Calculated product of resistivity and mean free path and density of crystals that contain cobalt

For 12 crystals that contain cobalt, the product of resistivity and mean free path and density were calculated with PBEsol using VASP. The results are tabulated below.

```
crystal      structure  resistivity × mean free path (×10⁻¹⁶ Ω m²)  density (g/cm³)
TiCo2Mo           Cmmm                                        6.26            8.704
CoCuMo2         P4/mmm                                        6.40           10.064
TiCoCu2           P4mm                                       14.81            8.020
FeCo2Ge        Heusler                                        8.34            9.079
Co3Pd       Cu3Au type                                        5.42           10.179
CoNiSi    half-Heusler                                        9.53            6.537
AlCoNi    half-Heusler                                        8.89            6.018
Co2NiSi3        P4/mmm                                        8.77            6.833
Al2Co2Cu        I4/mmm                                       10.80            6.605
CoPd3       Cu3Au type                                        5.77           11.460
Co2NiAg           Pmm2                                        7.95            9.808
CoPd             P-3m1                                        7.44           10.819
```

The largest product of resistivity and mean free path in the table belonged to TiCoCu2 (14.81 ×10⁻¹⁶ Ω m²), the smallest to Co3Pd (5.42 ×10⁻¹⁶ Ω m²). The density mostly fell as the product of resistivity and mean free path rose across the table. An exception appeared between TiCoCu2 and AlCoNi. The product of resistivity and mean free path was 14.81 ×10⁻¹⁶ Ω m² for TiCoCu2 and 8.89 ×10⁻¹⁶ Ω m² for AlCoNi, but the density was 8.020 g/cm³ and 6.018 g/cm³, so the density of TiCoCu2 was higher. The mean product of resistivity and mean free path was 10.67 ×10⁻¹⁶ Ω m² for the 3 crystals that contain copper and 7.60 ×10⁻¹⁶ Ω m² for all other entries.